## Transverse speed of sound and density in a set of crystals that contain palladium

The table lists 17 crystals that contain palladium with their transverse speed of sound and density, calculated with PBEsol in CP2K.

```
crystal,structure,transverse speed of sound (km/s),density (g/cm³)
TiPd3,Cu3Au type,3.154,10.46
Ni2Pd2Si3Ge,Pm,3.044,7.35
AlPd,CsCl type,2.643,7.77
AlPd3,Cu3Au type,2.566,9.99
NiPdSiGe,Pmm2,2.388,8.04
LiPd2Si,Heusler,2.363,8.06
LuPdSb,half-Heusler,2.249,9.88
CuPd2Sn,P4/mmm,2.207,10.54
Sc2Pd2Pb,P4/mbm,2.033,8.78
Pd3Se2,R32,2.015,8.49
PdTe2,Pa-3,1.931,8.16
PdS,P4_2/mmc,1.832,6.16
PdPb2O3,Immm,1.795,9.84
AuPd2Sn,P4/mmm,1.710,12.99
PdSn2,fluorite,1.629,8.11
AuPdSn8,C222,1.603,8.12
PdSnBr6,R-3,1.455,5.12
```

In this table, the transverse speed of sound and the density show no clear relation. A mean transverse speed of sound of 1.721 km/s holds for the 5 crystals that contain tin, against 2.334 km/s for the rest. TiPd3 has the highest transverse speed of sound in the table, 3.154 km/s, and PdSnBr6 the lowest, 1.455 km/s.